# Crystals that contain manganese: calculated volume per atom and minimum optical phonon frequency

I ran MACE-MPA-0 calculations in MACE for 17 crystals that contain manganese and collected their volume per atom and minimum optical phonon frequency in the table below.

```
crystal,volume per atom (Å³),min. optical phonon at Γ (cm⁻¹)
MnFe4Pd2Pt (Pmmm),13.69,91.94
Mn2Pt3Ir3B2 (P4mm),14.02,41.08
MnCdO3 (I4/mcm),10.90,-159.74
MnZnAlCu (P4mm),13.19,130.91
K2MnAuCl6 (P-3m1),27.93,-88.32
MnAg7As4 (P-42m),21.23,-50.43
Mn3Zn2Al (P4/mmm),13.46,111.80
Mn2Ni3Ag3 (P-4m2),14.39,89.25
Mn3Ni8Pt (C2/m),11.94,102.20
Mn2AlGaIn2 (P4mm),18.04,72.38
Mn6PtRuN2 (P4/mmm),11.20,89.53
VMnPN (Cc),11.35,65.02
TaNbV3Mn (R3m),14.76,140.52
MnCoPdPt (Pmmm),14.13,105.68
MnFePdPt (Cmmm),14.55,73.13
MnCoNi6 (C2/m),11.21,132.01
Mn3Ga4 (Immm),14.44,41.67
```

Within this table, the volume per atom does not follow the minimum optical phonon frequency in either direction. No crystal in the table exceeds TaNbV3Mn in minimum optical phonon frequency (140.52 cm⁻¹), and none falls below MnCdO3 (−159.74 cm⁻¹).

Reading the phonon frequencies: I have written imaginary frequencies with a minus sign, and any such frequency shows that the structure is not stable in this form.